## Table of Young's modulus, lattice parameter a, longitudinal speed of sound and elastic constant C12 for crystals with the rock-salt structure

For 18 crystals with the rock-salt structure, the Young's modulus, lattice parameter a, longitudinal speed of sound and elastic constant C12 were calculated with AM05, using VASP 6.6.1, and are collected in the table below.

| crystal | Young's modulus (GPa) | a (Å) | longitudinal speed of sound (km/s) | C12 (GPa) |
|---|---|---|---|---|
| SnTe | 74 | 6.30 | 3.61 | 2 |
| PbS | 84 | 5.92 | 3.67 | 16 |
| SnSe | 81 | 5.95 | 3.96 | 10 |
| SnS | 85 | 5.75 | 4.46 | 15 |
| LaS | 111 | 5.81 | 5.01 | 25 |
| SrS | 82 | 6.00 | 5.09 | 18 |
| LaP | 115 | 5.98 | 5.10 | 26 |
| LaO | 179 | 5.10 | 5.44 | 68 |
| LaN | 173 | 5.25 | 5.58 | 84 |
| TiAs | 173 | 5.12 | 5.99 | 36 |
| InN | 258 | 4.65 | 6.07 | 125 |
| HfC | 466 | 4.60 | 6.30 | 105 |
| TaC | 566 | 4.43 | 6.68 | 132 |
| TiP | 222 | 4.92 | 7.80 | 40 |
| ZrC | 414 | 4.67 | 8.30 | 104 |
| NbC | 514 | 4.46 | 8.76 | 130 |
| ScN | 393 | 4.47 | 9.94 | 105 |
| TiC | 461 | 4.29 | 10.20 | 123 |

Crystals with a higher Young's modulus tend to have a higher longitudinal speed of sound as well, though not without exception. The trend does not hold for TaC and ScN. Although TaC has the higher Young's modulus, 566 GPa compared with 393 GPa, its longitudinal speed of sound of 6.68 km/s is lower than that of ScN, 9.94 km/s. If we take only the 3 crystals that contain tin, the mean longitudinal speed of sound is 4.01 km/s. The crystals outside this group give a mean of 6.66 km/s. No crystal in the table has a longitudinal speed of sound above that of TiC, which is 10.20 km/s, and none has one below that of SnTe, which is 3.61 km/s.